**On the band gaps of crystals that contain germanium**

The table lists the band gaps of 8 crystals that contain germanium, calculated with B3LYP in PySCF 2.15.1. Before these calculations, the structures were relaxed with PBE. Mean atomic masses are given by the formula of each crystal and are not calculated results.

| crystal | mean atomic mass (u) | band gap (eV) |
|---|---|---|
| GeO2 (Fd-3m) | 34.88 | 4.571 |
| Ca3GeO (Pm-3m) | 41.77 | 0.949 |
| SiGe (wurtzite) | 50.36 | 1.576 |
| Ge2TeS (Pm) | 76.23 | 1.151 |
| HgGeAsN (P3m1) | 90.54 | 0.000 |
| TiPtGe (half-Heusler) | 105.19 | 2.148 |
| ZrPtGe (half-Heusler) | 119.64 | 2.163 |
| HfPtGe (half-Heusler) | 148.73 | 2.076 |

Knowing the mean atomic mass of a crystal here says little about its band gap. No crystal here exceeds GeO2 in band gap, and none falls below HgGeAsN. Along TiPtGe 2.148 eV, ZrPtGe 2.163 eV, HfPtGe 2.076 eV, where a single element moves down its group, the band gap follows no steady direction.